Band gap, ionisation energy and electron affinity across films that contain selenium

The table below lists the band gap, ionisation energy and electron affinity of 12 films that contain selenium, all calculated with r2SCAN in VASP. All structures come from an earlier relaxation with PBE.

```json
[
  {"crystal": "RuTeSe(100)", "crystal structure": "Pmn2_1", "film": "9.8 Å", "band gap (eV)": 0.20, "ionisation energy (eV)": 5.0, "electron affinity (eV)": 4.84},
  {"crystal": "NaAgSe(110)", "crystal structure": "–", "film": "10 Å, Ag at the surface", "band gap (eV)": 0.88, "ionisation energy (eV)": 5.7, "electron affinity (eV)": 4.83},
  {"crystal": "GeSe2(010)", "crystal structure": "Fdd2", "film": "22.1 Å", "band gap (eV)": 1.36, "ionisation energy (eV)": 6.0, "electron affinity (eV)": 4.65},
  {"crystal": "Sn2Sb2Se5(010)", "crystal structure": "Cm", "film": "5.9 Å", "band gap (eV)": 1.38, "ionisation energy (eV)": 5.0, "electron affinity (eV)": 3.60},
  {"crystal": "Al2SeS(100)", "crystal structure": "Pmn2_1", "film": "11.2 Å", "band gap (eV)": 1.48, "ionisation energy (eV)": 5.5, "electron affinity (eV)": 4.01},
  {"crystal": "BaSeS(010)", "crystal structure": "Cc", "film": "9.8 Å", "band gap (eV)": 1.54, "ionisation energy (eV)": 4.5, "electron affinity (eV)": 3.00},
  {"crystal": "Pb5SeS4(11-20)", "crystal structure": "R-3m", "film": "8.6 Å", "band gap (eV)": 1.61, "ionisation energy (eV)": 4.9, "electron affinity (eV)": 3.25},
  {"crystal": "Sc2Se3(010)", "crystal structure": "Pnma", "film": "7.6 Å", "band gap (eV)": 1.90, "ionisation energy (eV)": 6.5, "electron affinity (eV)": 4.57},
  {"crystal": "Cd3TeSeS(100)", "crystal structure": "Imm2", "film": "4.4 Å", "band gap (eV)": 1.97, "ionisation energy (eV)": 5.6, "electron affinity (eV)": 3.65},
  {"crystal": "BaSe(110)", "crystal structure": "rock salt", "film": "18.9 Å", "band gap (eV)": 2.00, "ionisation energy (eV)": 4.1, "electron affinity (eV)": 2.05},
  {"crystal": "NaLaSeO(11-20)", "crystal structure": "R3m", "film": "6.0 Å", "band gap (eV)": 2.24, "ionisation energy (eV)": 4.4, "electron affinity (eV)": 2.17},
  {"crystal": "Cd2TeSe(11-20)", "crystal structure": "P3m1", "film": "4.5 Å", "band gap (eV)": 2.52, "ionisation energy (eV)": 6.0, "electron affinity (eV)": 3.46}
]
```

Of all the crystals here, RuTeSe(100) has the smallest band gap, 0.20 eV, and Cd2TeSe(11-20) the largest, 2.52 eV. Crystals with a larger band gap mostly have a smaller electron affinity, though not in every case.

Compare Sc2Se3(010) and Sn2Sb2Se5(010): Sc2Se3(010) has a band gap of 1.90 eV and Sn2Sb2Se5(010) one of 1.38 eV, so Sc2Se3(010) has the larger band gap. Its electron affinity is larger, though: 4.57 eV for Sc2Se3(010), 3.60 eV for Sn2Sb2Se5(010). A similar band gap doesn't mean a similar electron affinity. Cd3TeSeS(100) has 1.97 eV and BaSe(110) has 2.00 eV, but their electron affinity comes out at 3.65 eV and 2.05 eV.